The table lists the density and minimum direct gap of 11 crystals that contain nitrogen, calculated with PBEsol in VASP.

```
crystal	structure	density (g/cm³)	minimum direct gap (eV)
Hf2SiN4	I-42d	8.7	1.595
Ga2InN3	C2/m	7.7	0.432
YGaN2	C2/m	6.3	1.748
Sc2GaInN4	Cmmm	6.1	0.653
GaAlN2	P4/nmm	5.8	2.232
YN	P4/nmm	5.7	1.353
Zr3Si3N8	R-3m	5.1	1.470
Y2Sc2Al3N7	Cm	4.6	1.399
Sc5In2N7	I-4m2	4.5	1.743
Sc3GaN4	P-43m	4.0	1.947
Na6I3N	Fm-3m	3.0	0.686
```

The density shows no obvious dependence on the minimum direct gap across the table. Among the 3 crystals that contain indium, the minimum direct gap averages 0.943 eV. Among the remaining crystals it averages 1.554 eV.